The density, mean nearest-neighbour distance and formation energy of crystals of space group P3m1 that contain phosphorus

For 8 crystals of space group P3m1 that contain phosphorus, we calculated the density, mean nearest-neighbour distance and formation energy with PET-OMAD-S, using UPET 0.3.1, and gathered the results in the table.

| crystal | density (g/cm³) | mean nearest-neighbour distance (Å) | formation energy (eV/atom) |
|---|---|---|---|
| Al6PN5 | 3.104 | 1.929 | −1.190 |
| AlGa2BP4 | 3.483 | 2.208 | −0.255 |
| AlGaInP3 | 3.842 | 2.386 | −0.366 |
| GaInSbP3 | 4.525 | 2.487 | 0.052 |
| GaIn5P6 | 4.679 | 2.496 | −0.215 |
| Ga2InAs2P | 5.101 | 2.440 | −0.258 |
| Ga2InBiP2 | 5.731 | 2.431 | −0.126 |
| In2AuP3 | 6.090 | 2.466 | −0.003 |

Of all the crystals here, GaInSbP3 has the highest formation energy (0.052 eV/atom) and Al6PN5 the lowest (−1.190 eV/atom). Crystals with a higher formation energy tend to have a larger mean nearest-neighbour distance as well, though not in every case. The trend does not hold for In2AuP3 and GaIn5P6. With −0.003 eV/atom against −0.215 eV/atom, In2AuP3 is the one whose formation energy is higher, but its mean nearest-neighbour distance is smaller (2.466 Å against 2.496 Å).